Oxygen vacancies in crystals that contain oxygen: maximum shift of a host atom, outward shift of the neighbours and defect formation energy

We look at the maximum shift of a host atom, outward shift of the neighbours and defect formation energy of 9 oxygen vacancies in crystals that contain oxygen. The numbers are calculated, not measured. The method is SevenNet-l3i5, and the program is SevenNet 0.13.0.

```
crystal    crystal structure                                               defect  max. shift of a host atom (Å)  mean outward shift of neighbours (Å)  defect formation energy (eV)
RhO2                P4_2/mnm                          O vacancy, cell of 23 atoms                           0.07                                  0.04                           2.4
Zr2HfTiO8              P-42m            O vacancy (4-fold site), cell of 23 atoms                           0.14                                 -0.09                           5.8
Zn5CdO6                 Pmm2            O vacancy (site 1 of 4), cell of 23 atoms                           0.47                                 -0.18                           3.4
GeSn3O8                 Immm            O vacancy (site 2 of 3), cell of 23 atoms                           0.22                                 -0.01                           3.9
Zr3HfO8                 Amm2            O vacancy (site 5 of 6), cell of 23 atoms                           0.10                                 -0.03                           6.3
Si3GeO8                   C2            O vacancy (site 4 of 4), cell of 23 atoms                           0.73                                 -0.32                           5.1
ZrHf3O8                 Pmm2            O vacancy (site 3 of 6), cell of 23 atoms                           0.22                                 -0.07                           6.2
MgZnO2                    Cm            O vacancy (site 1 of 6), cell of 35 atoms                           0.30                                 -0.05                           5.7
InGaZnO4                 R3m  O vacancy (next to 3 In and 1 Zn), cell of 27 atoms                           0.33                                 -0.13                           4.4
```

The O vacancy in RhO2 has the largest outward shift of the neighbours here, 0.04 Å. The O vacancy in Si3GeO8 has the smallest, -0.32 Å. The outward shift of the neighbours and the maximum shift of a host atom tend to move in opposite directions. A larger outward shift of the neighbours mostly comes with a smaller maximum shift of a host atom. The O vacancy in MgZnO2 and the O vacancy in Zr2HfTiO8 do not fit the tendency. The O vacancy in MgZnO2 has a larger outward shift of the neighbours (-0.05 Å, against -0.09 Å for the O vacancy in Zr2HfTiO8). Its maximum shift of a host atom is larger all the same (0.30 Å, against 0.14 Å).